Computed Young's modulus and elastic constant C12 for crystals of space group P-3m1

Calculated values, PET-OMat-S in UPET 0.3.1: Young's modulus and elastic constant C12 for 15 crystals of space group P-3m1, one row per crystal.

| crystal | Young's modulus (GPa) | C12 (GPa) |
|---|---|---|
| CoNi3Si2 | 173 | 223.3 |
| ZrTa2N3 | 220 | 221.2 |
| ScTiAl2O6 | 257 | 145.4 |
| Co2Ni9Pt | 240 | 134.8 |
| YScMn2O6 | 179 | 125.4 |
| CoPdSn2 | 112 | 98.8 |
| KEuNi2As2 | 56 | 68.1 |
| MnCuTe2 | 33 | 49.7 |
| LiAg2 | 51 | 49.1 |
| Ba2EuSi6 | 76 | 46.9 |
| MgPb2S3 | 76 | 36.1 |
| BaCd2As2 | 62 | 24.4 |
| Mn3CdTe4 | 32 | 23.4 |
| Ge2SnTe2Se | 66 | 21.9 |
| NaLi2LaBi2 | 61 | 13.8 |

Where the Young's modulus is higher, the elastic constant C12 is usually higher too. The rule is not strict. One exception is Ge2SnTe2Se: its Young's modulus is higher than that of MnCuTe2 (66 GPa against 33 GPa), yet its elastic constant C12 is lower (21.9 GPa against 49.7 GPa). There is one more case of this kind. Although the Young's modulus of MgPb2S3 (76 GPa) is higher than that of KEuNi2As2 (56 GPa), the elastic constant C12 of MgPb2S3 is lower, 36.1 GPa compared with 68.1 GPa for KEuNi2As2.